Here we collect 15 films that contain titanium. For each one the table gives the density of states near the Fermi level and mean nearest-neighbour distance, calculated with PBEsol using GPAW.

| crystal | crystal structure | film | DOS within 0.2 eV of the Fermi level (states/eV per atom) | mean nearest-neighbour distance (Å) |
|---|---|---|---|---|
| MgTi(110) | CsCl type | 14.1 Å | 1.40 | 2.77 |
| TiNb2(001) | – | 10 Å, Ti at the surface | 1.29 | 2.76 |
| Ti2Sn(11-20) | P6_3/mmc | 7.0 Å | 1.32 | 2.76 |
| TiAl2(010) | Pmmn | 9.4 Å | 0.83 | 2.76 |
| TiTa2W3(100) | – | 10 Å, Ti at the surface | 1.22 | 2.69 |
| Ti2Cu(100) | I4/mmm | 5.8 Å | 1.31 | 2.67 |
| TiMo(010) | – | 9 Å, Ti at the surface | 1.13 | 2.64 |
| Ti2Al3Ir3(111) | – | 9 Å, Ir at the surface | 0.74 | 2.57 |
| TiAl3Cu(11-20) | P3m1 | 6.2 Å | 0.78 | 2.54 |
| TiNbSi2Ge2(100) | C2 | 4.3 Å | 0.52 | 2.54 |
| TiMoSi4(110) | F222 | 8.1 Å | 0.52 | 2.48 |
| TiNbSi4(010) | Amm2 | 3.5 Å | 0.97 | 2.47 |
| TiB(010) | Pnma | 4.6 Å | 0.88 | 2.01 |
| Ti2N(001) | rutile | 4.5 Å | 1.09 | 1.95 |
| TiIrO4(010) | Cmmm | 12.9 Å | 0.48 | 1.94 |

The highest density of states near the Fermi level in the table belongs to MgTi(110) (1.40 states/eV per atom). The lowest density of states near the Fermi level belongs to TiIrO4(010) (0.48 states/eV per atom). Crystals with a larger mean nearest-neighbour distance tend to have a higher density of states near the Fermi level as well, though not in every case. The tendency does not hold for Ti2Al3Ir3(111) and Ti2N(001). The mean nearest-neighbour distance of Ti2Al3Ir3(111) is 2.57 Å and that of Ti2N(001) is 1.95 Å, but the density of states near the Fermi level of Ti2Al3Ir3(111) (0.74 states/eV per atom) is lower than that of Ti2N(001) (1.09 states/eV per atom). TiAl2(010) is also an exception when compared with TiMo(010). Its mean nearest-neighbour distance is larger, 2.76 Å compared with 2.64 Å, while its density of states near the Fermi level is lower, 0.83 states/eV per atom compared with 1.13 states/eV per atom.